Crystals that contain oxygen compared by Poisson's ratio, bulk modulus, elastic constant C13 and density

Calculations with PET-MAD-S 1.6+D3(BJ), run in UPET, provide the Poisson's ratio, bulk modulus, elastic constant C13 and density of the 8 crystals that contain oxygen in the table below.

| crystal | structure | Poisson's ratio | bulk modulus (GPa) | C13 (GPa) | density (g/cm³) |
|---|---|---|---|---|---|
| Ga3In3WO12 | R3 | 0.36 | 166.77 | 140.29 | 7.240 |
| Li2VBiO6 | R3 | 0.27 | 114.92 | 70.70 | 6.053 |
| AlInO3 | R32 | 0.30 | 211.50 | 123.34 | 6.033 |
| Li2BiSbO6 | R3 | 0.22 | 130.03 | 86.53 | 6.809 |
| Ba3WO6 | R-3 | 0.38 | 94.07 | 75.90 | 6.303 |
| ScInO3 | R32 | 0.31 | 182.68 | 119.19 | 5.689 |
| MgSiO3 | R-3 | 0.23 | 207.29 | 74.38 | 3.847 |
| WO2 | P6_3/mmc | 0.23 | 89.59 | 1.73 | 10.153 |

In most cases, a crystal with a higher density shows a lower bulk modulus. The tendency does not hold for Ga3In3WO12 and Li2VBiO6. Although Ga3In3WO12 has a higher density (7.240 g/cm³ against 6.053 g/cm³), its bulk modulus is higher than that of Li2VBiO6 (166.77 GPa against 114.92 GPa). The bulk modulus ranges from 89.59 GPa for WO2 to 211.50 GPa for AlInO3. With 6.053 g/cm³ and 6.033 g/cm³, Li2VBiO6 and AlInO3 almost match in density, yet they reach a bulk modulus of 114.92 GPa and 211.50 GPa. On average, the bulk modulus is 186.98 GPa for the 3 crystals that contain indium and 127.18 GPa for the rest.